# Crystals that contain germanium: effective hole mass, mean nearest-neighbour distance, minimum optical phonon frequency and shear modulus

The table lists effective hole mass, mean nearest-neighbour distance, minimum optical phonon frequency and shear modulus for 8 crystals that contain germanium. All values were calculated with PBE in the unnamed plane-wave code.

\begin{tabular}{lrrrrr}
\hline
crystal & structure & hole mass (mₑ) & mean nearest-neighbour distance (Å) & min. optical phonon at Γ (cm⁻¹) & shear modulus (GPa) \\
\hline
LuNbSiGeO8 & I-4m2 & 5.750 & 1.776 & 111.7 & 87 \\
MgGeO3 & C2/m & 3.013 & 1.820 & 102.8 & 67 \\
PbGeO3 & R32 & 0.811 & 2.060 & -48.4 & 41 \\
Hf2GeN4 & I-42d & 0.749 & 1.933 & 72.3 & 69 \\
GeC2O6 & C2 & 2.059 & 1.428 & 149.1 & 75 \\
Ge2Sn3O10 & Cmmm & 1.550 & 1.963 & 72.4 & 95 \\
Zn2GeSnN4 & Pc & 0.286 & 1.968 & 103.8 & 78 \\
SiGe2SnO8 & Pmmm & 1.548 & 1.889 & 95.4 & 115 \\
\hline
\end{tabular}

Crystals with a larger effective hole mass mostly have a smaller mean nearest-neighbour distance. LuNbSiGeO8 and GeC2O6 are one exception. The effective hole mass of LuNbSiGeO8 is larger (5.750 mₑ against 2.059 mₑ). But its mean nearest-neighbour distance is larger (1.776 Å against 1.428 Å). LuNbSiGeO8 has the largest effective hole mass, at 5.750 mₑ. Zn2GeSnN4 has the smallest, at 0.286 mₑ.

Look for negative values in the phonon table. Each one is an imaginary frequency. Where one appears, the structure is not stable in this form.